The following table summarises the minimum direct gap and electron affinity obtained so far for 6 sheets that contain gallium. Every value comes from a calculation with r2SCAN+rVV10, run in VASP 6.6.1. All calculations start from structures that had previously been relaxed with r2SCAN+D3(BJ).

| crystal | form | minimum direct gap (eV) | electron affinity (eV) |
|---|---|---|---|
| Al2GaTe3 | 2 layers | 1.9 | 3.321 |
| GaS | single layer | 3.1 | 3.452 |
| Ga5InTe6 | single layer | 2.0 | 3.736 |
| GaSe | single layer | 2.6 | 3.528 |
| GaInSe2 | 2 layers | 1.6 | 4.213 |
| Ga2In4TeSe5 | single layer | 1.5 | 4.254 |

Looking across the table, the electron affinity and the minimum direct gap mostly move in opposite directions, so that a larger electron affinity usually comes with a smaller minimum direct gap. This tendency does not hold everywhere. GaSe has a larger electron affinity than Al2GaTe3 (3.528 eV against 3.321 eV), yet its minimum direct gap of 2.6 eV is larger than the 1.9 eV of Al2GaTe3. The mean minimum direct gap of the 3 crystals that contain indium is 1.7 eV. The crystals that remain have a mean minimum direct gap of 2.5 eV.